### Calculated band gaps of crystals with the zinc-blende structure

Listed here are 13 crystals with the zinc-blende structure together with their band gaps, as calculated in SIESTA at the LDA level. These calculations start from structures that had already been relaxed with PBE. The mean atomic mass is not a calculated result but follows directly from the formula.

| crystal | band gap (eV) | mean atomic mass (u) |
|---|---|---|
| SiC | 1.33 | 20 |
| BP | 1.25 | 21 |
| GaN | 1.65 | 42 |
| GeC | 1.68 | 42 |
| GaP | 1.42 | 50 |
| AlAs | 1.48 | 51 |
| NbN | 0.00 | 53 |
| SnC | 0.92 | 65 |
| BSb | 0.85 | 66 |
| AlSb | 1.22 | 74 |
| HfC | 0.21 | 95 |
| GeSn | 0.00 | 96 |
| GaSb | 0.00 | 96 |

- Moving one element down its group gives the series BSb 0.85 eV, AlSb 1.22 eV, GaSb 0.00 eV. The band gap goes up at some steps and down at others.
- The mean atomic mass and the band gap tend to move in opposite directions across the table.
- AlAs and BP run against this trend. The band gap of AlAs is larger (1.48 eV versus 1.25 eV), while its mean atomic mass is higher (51 u versus 21 u).
- Comparing AlSb with NbN gives a further exception. Although the band gap is larger for AlSb (1.22 eV) than for NbN (0.00 eV), the mean atomic mass of AlSb (74 u) is higher than that of NbN (53 u).